Comparing lattice parameter b, lattice parameter a and longitudinal speed of sound across crystals of space group Immm that contain carbon

We use MACE with MACE-MPA-0 to calculate the lattice parameter b, lattice parameter a and longitudinal speed of sound of 6 crystals of space group Immm that contain carbon. The table shows the results.

```
crystal  b (Å)   a (Å)  longitudinal speed of sound (km/s)
Ti3CN2    4.25  3.0170                               10.32
Nb2VCN2   4.35  3.1145                                7.36
Ta2NbC3   4.48  3.1708                                7.31
Hf4TiC5   4.61  3.2565                                6.89
Ta2CrC3   4.37  3.0808                                6.50
Hf3CN2    4.54  3.2326                                6.32
```

The longitudinal speed of sound ranges from 6.32 km/s for Hf3CN2 up to 10.32 km/s for Ti3CN2. Most crystals follow one pattern here: the higher the longitudinal speed of sound, the smaller the lattice parameter b. Compared with Ta2CrC3, Ta2NbC3 goes against the trend. It has a higher longitudinal speed of sound, 7.31 km/s instead of 6.50 km/s, and still its lattice parameter b of 4.48 Å is larger than the 4.37 Å of Ta2CrC3.